**Results for crystals of two elements: density, band gap and volume per atom**

Here we turn to 11 crystals of two elements. Their density, band gap and volume per atom, as listed in the table, come from calculations with HSE06 performed in VASP. As for the mean atomic mass, it follows from the formula alone and is not a product of the calculations.

| crystal | density (g/cm³) | band gap (eV) | mean atomic mass (u) | volume per atom (Å³) |
|---|---|---|---|---|
| CsCl (zinc blende) | 2.3 | 5.51 | 84.18 | 59.58 |
| KBr (zinc blende) | 1.9 | 5.39 | 59.50 | 50.90 |
| RbCl (zinc blende) | 2.0 | 5.71 | 60.46 | 50.15 |
| KI (rock salt) | 3.0 | 4.87 | 83.00 | 45.56 |
| RbBr (rock salt) | 3.2 | 5.44 | 82.69 | 42.66 |
| MnI2 (CdI2 type) | 5.0 | 3.52 | 102.91 | 34.07 |
| CdS (zinc blende) | 4.7 | 2.10 | 72.23 | 25.60 |
| BaO (rock salt) | 5.9 | 3.31 | 76.66 | 21.60 |
| PtSe (rock salt) | 12.7 | 0.00 | 137.03 | 17.92 |
| AgRh (WC type) | 11.3 | 0.00 | 105.39 | 15.42 |
| MnO (WC type) | 5.3 | 1.29 | 35.47 | 11.07 |

A larger volume per atom generally goes along with a lower density in this table. A comparison of PtSe with MnO runs the other way. With 17.92 Å³ against 11.07 Å³, the volume per atom of PtSe is larger, while its density, 12.7 g/cm³ against 5.3 g/cm³, is higher. A larger volume per atom would by itself make PtSe less dense than MnO. The mean atomic mass, however, is 137.03 u for PtSe and only 35.47 u for MnO, and because density is mass over volume per atom, the heavier atoms give PtSe the higher density. Of the crystals listed, CsCl has the largest volume per atom, at 59.58 Å³, and MnO the smallest, at 11.07 Å³.